### Mean nearest-neighbour distance and minimum optical phonon frequency for a set of crystals that contain zinc

For 13 crystals that contain zinc, mean nearest-neighbour distance and minimum optical phonon frequency were calculated with CHGNet 0.3.0 using the chgnet package. The results are given below. Mean atomic masses are derived from the formulas, not from the calculations.

<table>
<tr><th>crystal</th><th>structure</th><th>mean nearest-neighbour distance (Å)</th><th>mean atomic mass (u)</th><th>min. optical phonon at Γ (cm⁻¹)</th></tr>
<tr><td>ZnCdSiO4</td><td>Pmc2_1</td><td>1.92</td><td>39</td><td>43</td></tr>
<tr><td>TiZnO3</td><td>Imma</td><td>1.96</td><td>32</td><td>-223</td></tr>
<tr><td>Mn4ZnO8</td><td>C2/m</td><td>1.99</td><td>32</td><td>38</td></tr>
<tr><td>ZnO</td><td>wurtzite</td><td>2.00</td><td>41</td><td>91</td></tr>
<tr><td>MgZn4CdO6</td><td>P3m1</td><td>2.01</td><td>41</td><td>38</td></tr>
<tr><td>BaSrZnO3</td><td>Imm2</td><td>2.25</td><td>56</td><td>-35</td></tr>
<tr><td>LiZnP</td><td>half-Heusler</td><td>2.48</td><td>34</td><td>168</td></tr>
<tr><td>ZnGeAs2</td><td>I-42d</td><td>2.49</td><td>72</td><td>22</td></tr>
<tr><td>Zn2TeSe</td><td>R3m</td><td>2.54</td><td>84</td><td>37</td></tr>
<tr><td>Zn4Se3S</td><td>Pm-3m</td><td>2.65</td><td>66</td><td>-105</td></tr>
<tr><td>ZnPt3</td><td>Cu3Au type</td><td>2.78</td><td>163</td><td>65</td></tr>
<tr><td>MgZn</td><td>Pmma</td><td>2.83</td><td>45</td><td>36</td></tr>
<tr><td>ZnAg3</td><td>Cu3Au type</td><td>2.90</td><td>97</td><td>79</td></tr>
</table>

Mean nearest-neighbour distance and minimum optical phonon frequency show no consistent connection in these data. The mean nearest-neighbour distance of TiZnO3 (1.96 Å) is close to that of Mn4ZnO8 (1.99 Å), while their minimum optical phonon frequencies are -223 cm⁻¹ and 38 cm⁻¹. The minimum optical phonon frequency ranges from -223 cm⁻¹ for TiZnO3 to 168 cm⁻¹ for LiZnP.

Negative entries in the phonon frequency table denote imaginary frequencies. Where one appears, the structure is not stable in the form given.